**Exercise: density of states near the Fermi level, outward shift of the neighbours and maximum shift of a host atom for a set of point defects in crystals that contain silicon**

For this exercise, the density of states near the Fermi level, outward shift of the neighbours and maximum shift of a host atom of 10 point defects in crystals that contain silicon were calculated with PBEsol, using VASP, and collected in the table below.

```
crystal     crystal structure                                             defect  DOS within 0.4 eV of the Fermi level (states/eV per atom)  mean outward shift of neighbours (Å)  max. shift of a host atom (Å)
TiTaSi2                 P-6m2                       Si vacancy, cell of 35 atoms                                                      0.583                                -0.120                          1.433
Ta2CoNiSi2                R3m                       Co vacancy, cell of 23 atoms                                                      0.296                                -0.135                          0.412
CoSi2                fluorite                Si-on-Co antisite, cell of 24 atoms                                                      0.248                                 0.144                          0.144
PdSi                     Pnma                Si-on-Pd antisite, cell of 32 atoms                                                      0.317                                 0.014                          0.131
Co3NiSi8                 Pmmm         Co vacancy (site 1 of 2), cell of 23 atoms                                                      0.250                                -0.068                          0.107
ZrCuSiAs               P4/nmm                Zr-on-Si antisite, cell of 32 atoms                                                      0.355                                 0.099                          0.103
Pt2Si3               P6_3/mmc  Pt-on-Si antisite (6-fold site), cell of 30 atoms                                                      0.308                                 0.098                          0.101
WMoSi3Ge                 P4mm                Ge-on-Mo antisite, cell of 24 atoms                                                      0.302                                 0.062                          0.092
YRu2Si2                I4/mmm                 Ru-on-Y antisite, cell of 25 atoms                                                      0.551                                -0.010                          0.060
Be4NiSi                 F-43m                Be-on-Ni antisite, cell of 24 atoms                                                      0.236                                 0.008                          0.052
```

Sorting the crystals by maximum shift of a host atom left their density of states near the Fermi level values in no recognisable order. The density of states near the Fermi level was highest for the Si vacancy in TiTaSi2 and lowest for the Be-on-Ni antisite in Be4NiSi, with values of 0.583 states/eV per atom and 0.236 states/eV per atom. We split the table into the 3 crystals that contain nickel and the others. The mean density of states near the Fermi level was 0.261 states/eV per atom for the first group and 0.381 states/eV per atom for the second.